## Computed elastic constant C44, elastic constant C12 and Young's modulus for crystals that contain platinum

The table that follows reports the elastic constant C44, elastic constant C12 and Young's modulus of 10 crystals that contain platinum, each calculated with SevenNet-l3i5 in SevenNet.

```
crystal      structure  C44 (GPa)  C12 (GPa)  Young's modulus (GPa)
Cs4PtIrF12       P-3m1        3.8         15                  14.59
Pt2NCl            P4_2       12.0         44                  35.38
Pt4Bi7Sb            R3       14.6         77                  40.55
Mn2Ni5Pt        P4/mmm       87.0         94                 179.82
PtSn         CsCl type        0.6        114                   3.73
Pt3Pb       Cu3Au type       42.3        148                 107.42
Cu6PtRh          P-6m2       38.5        163                 118.56
Al3CoNiPt         P4mm       66.2        164                 106.98
Co3Pt       Cu3Au type      137.2        164                 257.85
MnFeNi3Pt3        P4mm       73.9        247                 194.54
```

The elastic constant C44 and the Young's modulus largely move together, so a higher elastic constant C44 mostly comes with a higher Young's modulus. The trend does not hold for Al3CoNiPt and Cu6PtRh. Although the elastic constant C44 of Al3CoNiPt, 66.2 GPa, is higher than that of Cu6PtRh, 38.5 GPa, its Young's modulus is lower, at 106.98 GPa against 118.56 GPa. The values of the Young's modulus span from 3.73 GPa, found for PtSn, to 257.85 GPa, found for Co3Pt. The 3 crystals that contain nickel have a mean Young's modulus of 160.45 GPa, while the others average 82.58 GPa.